# Crystals that contain sulfur: density, volume per atom, minimum optical phonon frequency and maximum zone-centre phonon frequency without LO shift

This table gives calculated density, volume per atom, minimum optical phonon frequency and maximum zone-centre phonon frequency without LO shift of 7 crystals that contain sulfur. The calculations were done with PBE+D3(BJ) in VASP 6.6.1.

```
crystal	density (g/cm³)	volume per atom (Å³)	min. optical phonon at Γ (cm⁻¹)	max. phonon at Γ, no LO shift (cm⁻¹)
SiS2 (rutile)	3.0	17.00	-88.45	520
HfPtSe3S (Pm)	8.3	21.37	71.46	375
GeS2 (P4_2/nmc)	3.5	21.85	47.41	450
Al2SeS (P3m1)	3.0	22.93	23.04	479
In2Se2S (P-3m1)	5.7	24.63	-115.62	223
BiSCl (Pnma)	6.1	25.28	27.40	294
Sb2TeSeS (Pm)	5.9	27.30	40.29	248
```

- No crystal in the table exceeds the volume per atom of Sb2TeSeS, 27.30 Å³, and none falls below that of SiS2, 17.00 Å³.
- Volume per atom and maximum zone-centre phonon frequency without LO shift mostly change in opposite directions, with larger volumes per atom going along with lower maximum zone-centre phonon frequencies without LO shift.
- Compare Al2SeS and HfPtSe3S. With 22.93 Å³, the volume per atom of Al2SeS is larger than the 21.37 Å³ of HfPtSe3S, yet its maximum zone-centre phonon frequency without LO shift, 479 cm⁻¹, is higher than 375 cm⁻¹.

The table reports imaginary phonon frequencies as negative numbers. Where one appears, the structure is not stable in this form.